Below you find the mean nearest-neighbour distance, Fermi velocity and density of states near the Fermi level for 9 crystals that contain palladium. The numbers are calculated values. We used HSE06 in VASP 6.6.1.

| crystal | mean nearest-neighbour distance (Å) | mean Fermi velocity (×10⁵ m/s) | DOS within 0.2 eV of the Fermi level (states/eV per atom) |
|---|---|---|---|
| PdTe (rock salt) | 2.770 | 11.908 | 0.486 |
| Pd3Sn (Fm-3m) | 2.754 | 11.099 | 0.316 |
| CuPd (CsCl type) | 2.599 | 10.438 | 0.195 |
| Li2AlPd (F-43m) | 2.628 | 10.269 | 0.308 |
| PdTe (zinc blende) | 2.583 | 9.296 | 0.649 |
| PdPtSi (half-Heusler) | 2.458 | 7.898 | 0.361 |
| PdTe (NiAs type) | 2.791 | 7.380 | 0.389 |
| Pd2Si (antifluorite) | 2.458 | 7.222 | 0.477 |
| AuPd (CsCl type) | 2.769 | 6.962 | 0.368 |

Knowing the Fermi velocity of a crystal in this table does not tell you much about its mean nearest-neighbour distance.